# Computed maximum zone-centre phonon frequency without LO shift, band gap and lattice parameter c for a set of crystals of space group R3c

For 6 crystals of space group R3c, the maximum zone-centre phonon frequency without LO shift, band gap and lattice parameter c were calculated with PBE using CP2K 2026.2. The results are given in the table below.

| crystal | max. phonon at Γ, no LO shift (cm⁻¹) | band gap (eV) | c (Å) |
|---|---|---|---|
| HfZnO3 | 737.0 | 3.43 | 14.428 |
| ScInO3 | 605.7 | 2.58 | 14.620 |
| AlBiSe3 | 273.5 | 1.00 | 17.994 |
| NbCuO3 | 773.9 | 0.85 | 14.418 |
| RuBiO3 | 521.7 | 0.00 | 12.742 |
| AlGaSe3 | 296.4 | 0.00 | 17.664 |

The highest maximum zone-centre phonon frequency without LO shift in the set belonged to NbCuO3, at 773.9 cm⁻¹, while AlBiSe3 had the lowest maximum zone-centre phonon frequency without LO shift, at 273.5 cm⁻¹. The lattice parameter c tended to be smaller where the maximum zone-centre phonon frequency without LO shift was higher, with some exceptions. An exception was HfZnO3, whose maximum zone-centre phonon frequency without LO shift of 737.0 cm⁻¹ exceeded the 521.7 cm⁻¹ of RuBiO3, while its lattice parameter c of 14.428 Å was larger than the 12.742 Å of RuBiO3.